Listed below are the minimum direct gaps of 10 crystals that contain sulfur, as obtained from calculations at the PBE level with Quantum ESPRESSO 7.5. It should be added that the mean atomic mass follows from the formula alone and is not an outcome of the calculations.

| crystal | structure | minimum direct gap (eV) | mean atomic mass (u) |
|---|---|---|---|
| Au2PbS3 | Cc | 0.35 | 116.22 |
| LaAgTeS | P2_1/c | 0.71 | 101.61 |
| MgZn3Se2S2 | Pm | 1.59 | 55.31 |
| PtS | P4_2/m | 0.30 | 113.57 |
| Ba3ZnP2S | P4/mmm | 0.86 | 81.63 |
| Cd3TeSeS | Cm | 0.41 | 95.98 |
| Pb3SeS2 | P-3m1 | 0.46 | 127.45 |
| AlGaCdS4 | P2 | 2.40 | 48.19 |
| MgZn3Se2S2 | P3m1 | 1.61 | 55.31 |
| BaS2 | Cmmm | 1.69 | 67.15 |

On the whole, a larger minimum direct gap is accompanied by a lower mean atomic mass. Pb3SeS2 and PtS go against this tendency. Pb3SeS2 has the larger minimum direct gap of the two (0.46 eV against 0.30 eV). Yet its mean atomic mass is higher: 127.45 u against 113.57 u.